This table gives calculated density, formation energy and mean nearest-neighbour distance for 16 crystals that contain vanadium. The method is PBEsol, and the program is the unnamed code. The column of mean atomic masses is derived from the formulas rather than computed.

| crystal | structure | density (g/cm³) | formation energy (eV/atom) | mean atomic mass (u) | mean nearest-neighbour distance (Å) |
|---|---|---|---|---|---|
| NaV2O5 | Pmmn | 3.469 | −2.3848 | 25.6 | 1.814 |
| LaVO4 | I4_1/amd | 4.705 | −3.0877 | 42.3 | 1.835 |
| Ca3V2O8 | C2/m | 3.491 | −2.8928 | 26.9 | 1.836 |
| Ti2VWO8 | Pm | 6.081 | −2.6598 | 38.2 | 1.921 |
| TaNb3V2C6 | C2/m | 8.511 | −0.5712 | 52.8 | 2.136 |
| Zr2VN3 | I4/mmm | 6.967 | −1.5848 | 45.9 | 2.149 |
| LiVAlP3 | Ama2 | 2.703 | −0.2661 | 29.6 | 2.326 |
| V3Pd | Pm-3n | 8.033 | −0.1567 | 64.8 | 2.445 |
| TiVSiGe | Pm | 5.865 | −0.4153 | 49.9 | 2.508 |
| V7Ni | I4/mmm | 6.865 | −0.0703 | 51.9 | 2.513 |
| SrVP2 | I4/mmm | 4.403 | −0.8041 | 50.1 | 2.608 |
| VW2Ge6 | C2/m | 10.727 | −0.1104 | 94.9 | 2.643 |
| VIr3 | Cu3Au type | 19.079 | −0.4888 | 156.9 | 2.683 |
| VIr3 | I4/mmm | 19.039 | −0.4050 | 156.9 | 2.683 |
| VMnAg5 | Cm | 9.528 | 0.2957 | 92.2 | 2.799 |
| VCd3 | I4/mmm | 8.439 | 0.3010 | 97.0 | 2.960 |

The highest density belongs to VIr3 (Cu3Au type) (19.079 g/cm³), the lowest density to LiVAlP3 (2.703 g/cm³). As a rule, though not without exceptions, a higher density goes with a higher mean atomic mass in this table. The tendency does not hold for Ti2VWO8 and SrVP2. The density of Ti2VWO8 is higher (6.081 g/cm³ against 4.403 g/cm³), but its mean atomic mass is lower (38.2 u against 50.1 u). For SrVP2 the mean atomic mass is larger than for Ti2VWO8, but the volume per atom is larger still, 18.90 Å³ against 10.43 Å³. Density being mean atomic mass over volume per atom, SrVP2 ends up the less dense crystal. For the density, the mean is 4.437 g/cm³ over the 4 crystals that contain oxygen and 9.180 g/cm³ over all others.